This table holds calculated values of the transverse speed of sound and volume per atom for 12 crystals of two elements, obtained with SevenNet-l3i5 in SevenNet 0.13.0. The column for mean atomic mass comes from the formula alone and not from the calculations.

| crystal | structure | mean atomic mass (u) | transverse speed of sound (km/s) | volume per atom (Å³) |
|---|---|---|---|---|
| TiB2 | P6/mmm | 23.16 | 6.3 | 8.58 |
| MgS2 | R-3m | 29.48 | 2.2 | 20.98 |
| Al6Co | I4/mmm | 31.55 | 2.8 | 15.20 |
| Cr3B2 | P4/mbm | 35.52 | 4.8 | 9.05 |
| GaN | zinc blende | 41.87 | 3.9 | 11.76 |
| Co3Cu2 | C2/m | 60.78 | 2.9 | 11.03 |
| CoCu7 | P-6m2 | 62.97 | 2.4 | 11.76 |
| AlRh | CsCl type | 64.95 | 2.5 | 13.58 |
| Al2Au | antifluorite | 83.64 | 1.7 | 18.57 |
| Zr5Se4 | I4/m | 85.78 | 2.3 | 22.78 |
| ErS | rock salt | 99.66 | 2.0 | 20.41 |
| RhRu11 | Pmm2 | 101.22 | 2.6 | 13.93 |

The transverse speed of sound is highest for TiB2, at 6.3 km/s, and lowest for Al2Au, at 1.7 km/s. In most cases, a crystal with a higher transverse speed of sound has a smaller volume per atom. The tendency does not hold for Al6Co and CoCu7. With 2.8 km/s against 2.4 km/s, Al6Co has the higher transverse speed of sound, yet its volume per atom is larger: 15.20 Å³ against 11.76 Å³. The same happens for Zr5Se4 and Al2Au. Here Zr5Se4 has the higher transverse speed of sound of the two, 2.3 km/s against 1.7 km/s for Al2Au, and yet its volume per atom is larger, at 22.78 Å³ compared with 18.57 Å³.